**Table: density and volume per atom of crystals that contain chromium**

This table holds the calculated density and volume per atom of 8 crystals that contain chromium. The calculations were done in SevenNet at the SevenNet-0 level. No calculation is involved in the mean atomic mass. It is fixed by the formula.

| crystal | density (g/cm³) | mean atomic mass (u) | volume per atom (Å³) |
|---|---|---|---|
| Cr4AlCuS8 (F-43m) | 3.73 | 39.6 | 17.66 |
| CrPt2W5 (P-4m2) | 18.10 | 170.2 | 15.61 |
| Nb2CrFe (P4/mmm) | 8.49 | 73.4 | 14.36 |
| V3Cr (Fm-3m) | 6.62 | 51.2 | 12.84 |
| VCrO4 (Cmcm) | 3.76 | 27.8 | 12.30 |
| TiTa3Cr2C6 (P3) | 9.62 | 63.9 | 11.03 |
| ZnCr2O4 (spinel) | 5.10 | 33.3 | 10.86 |
| Cr2WB3 (Cmcm) | 9.67 | 53.4 | 9.17 |

Crystals with a higher density mostly have a higher mean atomic mass as well. This does not hold for Cr2WB3 and Nb2CrFe. The density of Cr2WB3 is higher (9.67 g/cm³ against 8.49 g/cm³), but its mean atomic mass of 53.4 u is lower than the 73.4 u of Nb2CrFe. More room per atom makes Nb2CrFe the less dense of the two. Its volume per atom is 14.36 Å³, while that of Cr2WB3 is 9.17 Å³, and this more than offsets the heavier atoms of Nb2CrFe. CrPt2W5 has the highest density of all entries (18.10 g/cm³), while Cr4AlCuS8 has the lowest (3.73 g/cm³).